This table holds calculated mean nearest-neighbour distance and work function for 10 films with (001) faces that contain aluminium. The method was PBEsol, and the program was GPAW.

```
crystal        crystal structure                     film  mean nearest-neighbour distance (Å)  work function (eV)
Al2Ga(001)                  C2/c                    9.2 Å                               2.8367               4.060
Al(001)                      fcc                   12.0 Å                               2.8320               4.286
Al3GaIn(001)                   –  12 Å, In at the surface                               2.8183               3.955
AlIn(001)                      –   7 Å, Al at the surface                               2.7903               3.814
ZnAl2(001)                  Immm                    4.2 Å                               2.7763               4.333
NbAl12(001)                 Im-3                    7.6 Å                               2.7056               4.205
AlAs(001)              rock salt                   13.1 Å                               2.5829               4.761
Al2Ru(001)                  Fddd                   11.0 Å                               2.5587               4.608
AlPt(001)                  P2_13                    7.3 Å                               2.5294               4.594
Zn3AlPt2(001)                  –   7 Å, Al at the surface                               2.4629               4.500
```

Work function ranges from 3.814 eV for AlIn(001) to 4.761 eV for AlAs(001). Where the mean nearest-neighbour distance is larger, the work function is mostly smaller. An exception is AlAs(001). Its mean nearest-neighbour distance, 2.5829 Å, is larger than that of Zn3AlPt2(001), 2.4629 Å, but its work function, 4.761 eV, is larger than the 4.500 eV of Zn3AlPt2(001). Al2Ga(001) and AlIn(001) are also an exception: Al2Ga(001) has the larger mean nearest-neighbour distance (2.8367 Å against 2.7903 Å), yet its work function is larger (4.060 eV against 3.814 eV).